A table of density of states near the Fermi level, volume per atom and formation energy for crystals of two elements

Let me start with what is in the table: 18 crystals of two elements and their density of states near the Fermi level, volume per atom and formation energy, each value from a VASP calculation with PBE. Measured volumes are usually a little smaller than those from PBE, so its densities are slightly too low.

```
crystal              DOS within 0.2 eV of the Fermi level (states/eV per atom)  volume per atom (Å³)  formation energy (eV/atom)
Ti4O5 (I4/m)                                                             0.449                  10.2                      −2.723
VF2 (fluorite)                                                           0.713                  11.6                      −2.202
WN (wurtzite)                                                            0.695                  11.8                      −0.075
HfC (rock salt)                                                          0.141                  12.5                      −1.014
MnZn3 (P6_3/mmc)                                                         0.435                  14.1                      −0.011
GaIr3 (P6_3/mmc)                                                         0.984                  14.6                      −0.032
Ru2Mo (cubic Laves)                                                      1.414                  15.0                       0.315
NbMo2 (Fmmm)                                                             0.538                  16.5                      −0.074
ZrSi2 (Fddd)                                                             0.335                  16.7                      −0.564
Nb3Ga2 (P4/mbm)                                                          0.413                  16.9                      −0.364
Ga3Ge (C2/m)                                                             0.412                  19.3                       0.078
LuTi5 (P6/mmm)                                                           1.955                  20.1                       0.252
NaAg2 (P6/mmm)                                                           0.260                  20.4                       0.000
ZnCd2 (I4/mmm)                                                           0.359                  20.5                       0.066
Hg2Bi (cubic Laves)                                                      0.522                  27.3                       0.208
Ge7Sn3 (R3m)                                                             0.117                  27.6                       0.071
SnBi4 (I4/mmm)                                                           0.616                  31.4                       0.123
SiPb3 (P6_3mc)                                                           0.339                  37.1                       0.398
```

Of all the crystals here, SiPb3 gives the largest volume per atom, 37.1 Å³, and Ti4O5 the smallest volume per atom, 10.2 Å³. Most of the time, the crystal with the higher formation energy is also the one with the larger volume per atom. Take Ru2Mo and NaAg2, though. The formation energy of Ru2Mo is higher, 0.315 eV/atom to 0.000 eV/atom, but its volume per atom, at 15.0 Å³, is smaller than the 20.4 Å³ of NaAg2.